Calculated change in volume per atom and distance to the site's neighbours of point defects in crystals that contain zinc

This table holds calculated values of the change in volume per atom and distance to the site's neighbours for 9 point defects in crystals that contain zinc, obtained with SevenNet-0+D3(BJ) in SevenNet.

| crystal | crystal structure | defect | change in volume (%) | mean distance to neighbours (Å) |
|---|---|---|---|---|
| LiZnSb | half-Heusler | Sn-doped, cell of 24 atoms | 0.2 | 2.71 |
| ZnSiN2 | R3m | 25% C, −1.2% biaxial strain in the (0001) plane | 1.3 | 1.76 |
| MgZn5O6 | P3m1 | Ga-doped, cell of 36 atoms | 0.6 | 1.90 |
| MgZnO2 | P-4m2 | Al-doped, cell of 32 atoms | 0.3 | 1.81 |
| Cu2ZnSnSe4 | I-4 | 25% Cd | 5.1 | 2.64 |
| ZnGeSeC | I2_12_12_1 | 25% Li | 0.6 | 2.16 |
| Mg6ZnCdO8 | P4/mmm | P-doped, cell of 32 atoms | 7.9 | 2.53 |
| MgZn2Cd2O5 | R3m | Sn-doped, cell of 30 atoms | 0.4 | 2.15 |
| ZnSiAs2 | I-42d | 12.5% Ga | 0.6 | 2.44 |

Across the table, the change in volume per atom gives no clear indication of the distance to the site's neighbours. The change in volume per atom is largest for P-doped Mg6ZnCdO8, at 7.9 %, and smallest for Sn-doped LiZnSb, at 0.2 %.